The table below lists the Poisson's ratio, bulk modulus and elastic constant C11 of 14 crystals of two elements, all calculated with PBEsol in SIESTA.

```
crystal               Poisson's ratio  bulk modulus (GPa)  C11 (GPa)
NaTl3 (Cu3Au type)              0.365                  30       36.8
Li3Ag (Fm-3m)                   0.386                  31       31.9
LaMg (CsCl type)                0.250                  40       54.0
In2Cd (antifluorite)            0.436                  43       49.6
InP (R-3m)                      0.277                  59      103.3
Y2Se3 (P-3m1)                   0.386                  62       81.5
InP (wurtzite)                  0.294                  66      111.0
AlAs (wurtzite)                 0.272                  72      128.1
Lu2C (R-3m)                     0.269                  76      179.3
YNi3 (Cu3Au type)               0.312                 155      219.5
ZnAu (CsCl type)                0.387                 163      178.8
CuAu3 (Cu3Au type)              0.403                 172      194.7
AlN (zinc blende)               0.254                 199      282.6
GaRu (CsCl type)                0.303                 223      320.2
```

GaRu stands out with the highest bulk modulus in the table (223 GPa), and NaTl3 has the lowest bulk modulus (30 GPa). Sorting the table by elastic constant C11 shows that the bulk modulus mostly increases along with it, in the sense that a higher elastic constant C11 tends to go with a higher bulk modulus. Compare NaTl3 with Li3Ag: the elastic constant C11 is higher for NaTl3 (36.8 GPa against 31.9 GPa), while the bulk modulus is lower (30 GPa against 31 GPa). Take Lu2C and ZnAu. Their elastic constant C11 is almost the same, 179.3 GPa and 178.8 GPa, but the bulk modulus comes out clearly different, 76 GPa and 163 GPa.